Calculations with PBEsol in the unnamed plane-wave code gave the volume per atom, formation energy and band gap of 18 crystals of 5 elements. These values are collected in the table. The mean atomic mass was worked out from the formula. The calculations did not produce it.

| crystal | structure | volume per atom (Å³) | formation energy (eV/atom) | band gap (eV) | mean atomic mass (u) |
|---|---|---|---|---|---|
| Cs3Rb3IBr2Cl3 | Cmm2 | 35.05 | -1.8763 | 4.110 | 87.3 |
| Zn3In3AsP2Te3 | Cm | 27.09 | -0.2958 | 0.412 | 88.4 |
| Ge2BiSbTeSe4 | Cm | 26.99 | -0.1977 | 0.000 | 102.2 |
| Al4Ga2Sb3As2P | Pm | 25.29 | -0.2221 | 0.312 | 66.1 |
| Ga2InSb3As2P4 | P1 | 23.67 | 0.0417 | 0.000 | 74.4 |
| BeCu2GeTe3Se | P1 | 23.65 | -0.1763 | 0.000 | 83.8 |
| Al3Ga2InAs3P3 | Cm | 22.28 | -0.3925 | 1.262 | 54.4 |
| Ge2SnPbAs2P2 | Cm | 21.30 | 0.0357 | 0.000 | 85.4 |
| ZnCu2SnSe2S2 | Fmm2 | 20.96 | -0.4222 | 0.000 | 66.7 |
| Li3AlGa2Se3S3 | Cm | 17.33 | -0.9410 | 0.735 | 43.4 |
| Hf2TiCo3SiGe2 | Pm | 13.98 | -0.7428 | 0.000 | 83.9 |
| NaLaZrHfO6 | Cm | 13.24 | -3.2583 | 3.942 | 52.8 |
| BaInBO3F2 | P-62c | 13.12 | -2.7083 | 3.740 | 43.6 |
| Sr3ZrTiRuO9 | P3m1 | 12.52 | -2.8329 | 0.000 | 43.1 |
| Y3AlGa2In2N8 | Cm | 12.05 | -0.7344 | 1.317 | 48.4 |
| BaCaAlRuO6 | F-43m | 11.46 | -2.3417 | 0.000 | 40.1 |
| ZrTaNbVC4 | R3m | 10.82 | -0.6607 | 0.000 | 58.0 |
| Al2GaInBN5 | R3m | 10.69 | -0.6484 | 1.086 | 31.9 |

The mean atomic mass tends to follow the volume per atom. It is mostly higher where the volume per atom is larger. Li3AlGa2Se3S3 and ZrTaNbVC4 break the tendency. With 17.33 Å³, the volume per atom of Li3AlGa2Se3S3 is larger than the 10.82 Å³ of ZrTaNbVC4. Its mean atomic mass, 43.4 u, is lower than the 58.0 u of ZrTaNbVC4. Averaged over the 3 crystals that contain tellurium, the volume per atom is 25.91 Å³. Averaged over the others, it is 17.58 Å³.

Band gaps calculated with PBEsol are usually smaller than measured ones.